### Calculated band gap and ionisation energy of films with (101) faces

We calculated the band gap and ionisation energy of 10 films with (101) faces with r2SCAN in VASP 6.6.1, and the table summarizes the results. Structural relaxation was done beforehand with PBEsol.

```
crystal         crystal structure    film  band gap (eV)  ionisation energy (eV)
BaZn2As2(101)              I4/mmm   7.8 Å            1.0                   4.666
Bi2SeO2(101)               I4/mmm   7.4 Å            2.1                   4.896
BaSrCl4(101)               P4/mmm   4.1 Å            5.8                   7.334
BaRu2As2(101)              I4/mmm   3.9 Å            0.2                   4.336
Zr4HfO10(101)                I4/m   8.5 Å            4.4                   6.619
HfO2(101)                P4_2/nmc   8.8 Å            4.8                   7.082
NaGaTe2(101)               I4/mcm  13.0 Å            1.1                   5.179
GeO2(101)                  rutile   9.7 Å            2.3                   7.763
InTe(101)                  I4/mcm   5.4 Å            0.7                   4.773
Sc2BiBrO4(101)             P4/mmm   7.2 Å            3.2                   5.581
```

Looking at the ionisation energy column, the largest value is 7.763 eV for GeO2(101) and the smallest is 4.336 eV for BaRu2As2(101). Crystals with a higher ionisation energy mostly have a larger band gap as well, though this is a tendency and not a strict rule. Compare GeO2(101) with Zr4HfO10(101). Although GeO2(101) has the higher ionisation energy (7.763 eV versus 6.619 eV), its band gap of 2.3 eV is smaller than the 4.4 eV of Zr4HfO10(101).